This section reports the mean nearest-neighbour distance, density and density of states near the Fermi level of 8 crystals that contain tungsten. The values were computed at the PBEsol level using the unnamed plane-wave code. The mean atomic mass is determined by the formula and does not depend on the calculations.

| crystal | structure | mean atomic mass (u) | mean nearest-neighbour distance (Å) | density (g/cm³) | DOS within 0.2 eV of the Fermi level (states/eV per atom) |
|---|---|---|---|---|---|
| Ta4W | I4/m | 181.5 | 2.77 | 17.50 | 1.1 |
| MnW | R-3m | 119.4 | 2.61 | 14.60 | 1.3 |
| Ru4W | I4/m | 117.6 | 2.65 | 14.11 | 1.0 |
| Nb7W | I4/mmm | 104.3 | 2.81 | 10.05 | 1.3 |
| ZrTiW2N2 | Amm2 | 89.1 | 2.05 | 11.45 | 0.7 |
| HfTiWC2 | R3m | 86.8 | 2.16 | 11.74 | 0.3 |
| Nb4WC2N3 | P-6m2 | 62.2 | 2.21 | 9.66 | 0.3 |
| TiWSiC3 | P3m1 | 49.3 | 1.95 | 6.85 | 0.4 |

The mean nearest-neighbour distance ranges from 1.95 Å for TiWSiC3 to 2.81 Å for Nb7W. The table shows a tendency for the mean nearest-neighbour distance to grow as the mean atomic mass grows. The tendency does not hold for MnW and Nb7W. Of the two, MnW has the higher mean atomic mass, at 119.4 u compared with 104.3 u. Its mean nearest-neighbour distance, however, is smaller: 2.61 Å compared with 2.81 Å. ZrTiW2N2 and Nb4WC2N3 likewise do not follow the tendency. With 89.1 u, ZrTiW2N2 has a higher mean atomic mass than Nb4WC2N3, which reaches 62.2 u. The mean nearest-neighbour distance of ZrTiW2N2 is nonetheless smaller, at 2.05 Å against 2.21 Å.